Films with (001) faces that contain indium: surface energy and band gap

Below are calculated values of surface energy and band gap for 9 films with (001) faces that contain indium. The calculations used r2SCAN in GPAW.

| crystal | crystal structure | film | surface energy (J/m²) | band gap (eV) |
|---|---|---|---|---|
| In(001) | bcc | 7.4 Å | 0.4 | 0.0 |
| InN(001) | rock salt | 4.7 Å | 1.0 | 0.0 |
| Ta4InTe4Se4(001) | F-43m | 16.5 Å | 0.2 | 0.0 |
| In2Ni3Bi2(001) | C2/m | 5.1 Å | 0.7 | 0.0 |
| In3Ru(001) | P4_2/mnm | 3.6 Å | 1.3 | 0.0 |
| InCl(001) | Cmcm | 20.3 Å | 0.1 | 1.7 |
| In2AsP(001) | P2_13 | 3.7 Å | 0.3 | 2.0 |
| MgInBr3(001) | Pnma | 15.1 Å | 0.1 | 2.3 |
| NbInO4(001) | P2/c | 10.3 Å | 1.3 | 3.1 |

Knowing the surface energy of a crystal in this table says little about its band gap.